### Crystals with the rock-salt structure that contain tellurium: band gaps

The table lists the band gaps of 6 crystals with the rock-salt structure that contain tellurium, calculated with WC in Elk. Prior to these calculations, all structures were relaxed with PBEsol. Unlike the other columns, the mean atomic mass is determined by the composition alone and does not come from the calculations.

```
crystal  mean atomic mass (u)  band gap (eV)
CaTe                       84           1.36
LaTe                      133           0.00
YbTe                      150           0.00
SrTe                      108           1.56
SnTe                      123           0.00
MgTe                       76           0.48
```

A tendency is seen for the band gap to be smaller where the mean atomic mass is higher. An exception to this tendency is SrTe: its mean atomic mass is higher than that of MgTe (108 u against 76 u), yet its band gap is larger (1.56 eV against 0.48 eV). The series MgTe 0.48 eV, CaTe 1.36 eV, SrTe 1.56 eV differs only in one element, taken from successive periods of the same group. The band gap becomes larger at every step.

It is usually found that WC gives band gaps smaller than those measured.